Gathered in the table are 7 crystals that contain tungsten, together with their density and mean nearest-neighbour distance as calculated with GPAW 26.7.0 using r2SCAN. Unlike the other entries, the mean atomic mass is taken from the formula rather than from the calculations.

| crystal | structure | density (g/cm³) | mean atomic mass (u) | mean nearest-neighbour distance (Å) |
|---|---|---|---|---|
| W6Mo | R-3 | 17.85 | 171.3 | 2.742 |
| Ta3Nb4W | Pmmm | 12.84 | 137.3 | 2.824 |
| W3Mo5 | Cmm2 | 13.54 | 128.9 | 2.734 |
| ZrW2N3 | P-3m1 | 12.97 | 83.5 | 2.166 |
| ZrWSi4 | P2 | 7.22 | 64.6 | 2.566 |
| V2WP3 | P-62c | 7.59 | 63.1 | 2.408 |
| In6WO12 | R-3 | 7.56 | 56.0 | 2.018 |

In most of these crystals a larger mean nearest-neighbour distance is matched by a higher mean atomic mass, although this holds as a tendency rather than a rule. One departure from the trend concerns Ta3Nb4W and W6Mo. Although the mean nearest-neighbour distance of Ta3Nb4W is larger, at 2.824 Å compared with 2.742 Å, its mean atomic mass is lower, 137.3 u against 171.3 u. The largest mean nearest-neighbour distance in the set belongs to Ta3Nb4W (2.824 Å), and the smallest to In6WO12 (2.018 Å).